Table of volume per atom, formation energy and density for crystals that contain aluminium

With PBE in VASP 6.6.1, we calculate the volume per atom, formation energy and density of 10 crystals that contain aluminium and list them below. The column of mean atomic mass needs no calculation. We read it off the formula.

```json
[
  {"crystal": "TaAlO4", "structure": "I4_1/a", "volume per atom (Å³)": 9.836, "formation energy (eV/atom)": -2.8735, "mean atomic mass (u)": 45.32, "density (g/cm³)": 7.7},
  {"crystal": "Al2SnO5", "structure": "P-1", "volume per atom (Å³)": 10.969, "formation energy (eV/atom)": -2.4008, "mean atomic mass (u)": 31.58, "density (g/cm³)": 4.8},
  {"crystal": "Ti6AlSiC4", "structure": "P-6m2", "volume per atom (Å³)": 12.421, "formation energy (eV/atom)": -0.8483, "mean atomic mass (u)": 32.53, "density (g/cm³)": 4.3},
  {"crystal": "Al2GaIn2N5", "structure": "Cm", "volume per atom (Å³)": 12.813, "formation energy (eV/atom)": -0.5690, "mean atomic mass (u)": 42.34, "density (g/cm³)": 5.5},
  {"crystal": "TiAl2Ni", "structure": "I4/mmm", "volume per atom (Å³)": 14.184, "formation energy (eV/atom)": -0.3196, "mean atomic mass (u)": 40.13, "density (g/cm³)": 4.7},
  {"crystal": "AlFeBi2O6", "structure": "Amm2", "volume per atom (Å³)": 14.472, "formation energy (eV/atom)": -1.6206, "mean atomic mass (u)": 59.68, "density (g/cm³)": 6.8},
  {"crystal": "CrAl5", "structure": "P6_322", "volume per atom (Å³)": 14.740, "formation energy (eV/atom)": -0.1045, "mean atomic mass (u)": 31.15, "density (g/cm³)": 3.5},
  {"crystal": "Al3In3Ni2", "structure": "P2/m", "volume per atom (Å³)": 18.245, "formation energy (eV/atom)": 0.0216, "mean atomic mass (u)": 67.85, "density (g/cm³)": 6.2},
  {"crystal": "AlGa3In2As6", "structure": "C2", "volume per atom (Å³)": 25.510, "formation energy (eV/atom)": -0.3229, "mean atomic mass (u)": 76.28, "density (g/cm³)": 5.0},
  {"crystal": "AlGa2Sb3", "structure": "P6_3mc", "volume per atom (Å³)": 30.075, "formation energy (eV/atom)": -0.1477, "mean atomic mass (u)": 88.62, "density (g/cm³)": 4.9}
]
```

The formation energy and the volume per atom mostly go up together in this table. The tendency fails for Al2GaIn2N5 against AlFeBi2O6: the formation energy of Al2GaIn2N5 is higher (-0.5690 eV/atom versus -1.6206 eV/atom), and still its volume per atom is smaller (12.813 Å³ versus 14.472 Å³). Of all entries, AlGa2Sb3 shows the largest volume per atom (30.075 Å³), while TaAlO4 shows the smallest volume per atom (9.836 Å³). With a formation energy of -0.3196 eV/atom for TiAl2Ni and -0.3229 eV/atom for AlGa3In2As6, the two are close. Their volume per atom is not: 14.184 Å³ and 25.510 Å³. If we take the 3 crystals that contain gallium, their volume per atom averages 22.799 Å³. The rest average 13.552 Å³.